**A table of work function, net spin moment per atom and density of states near the Fermi level for films with (100) faces**

Each of the 7 films with (100) faces in this table has its work function, net spin moment per atom and density of states near the Fermi level from an r2SCAN calculation run in VASP. These calculations start from structures that had already been relaxed with PBE.

| crystal | crystal structure | film | work function (eV) | net moment per atom (μB) | DOS within 0.2 eV of the Fermi level (states/eV per atom) |
|---|---|---|---|---|---|
| Fe2As(100) | P4/nmm | 5.5 Å | 4.68 | 1.8 | 0.53 |
| Ni4Pt3(100) | C2/m | 10.7 Å | 5.12 | 0.7 | 0.76 |
| Na2Mn3Al5Ge5(100) | – | 10 Å, Na at the surface | 2.07 | 0.6 | 0.41 |
| CaTiBePb2(100) | P4/nmm | 9.0 Å | 3.46 | 0.0 | 0.33 |
| CaMnBi2(100) | P4/nmm | 9.1 Å | 3.80 | 1.0 | 0.55 |
| Ni3Pd2(100) | C2/m | 11.2 Å | 4.63 | 0.6 | 0.90 |
| MnFeNi2(100) | I-4m2 | 7.1 Å | 4.25 | 2.1 | 0.70 |

As a rule, though not without exceptions, the work function is larger where the density of states near the Fermi level is higher. One pair that goes against it is MnFeNi2(100) and Fe2As(100). Although MnFeNi2(100) has the higher density of states near the Fermi level, 0.70 states/eV per atom compared with 0.53 states/eV per atom, its work function of 4.25 eV is smaller than the 4.68 eV of Fe2As(100). CaTiBePb2(100) has the lowest density of states near the Fermi level in the set, 0.33 states/eV per atom, while that of Ni3Pd2(100) is the highest, at 0.90 states/eV per atom.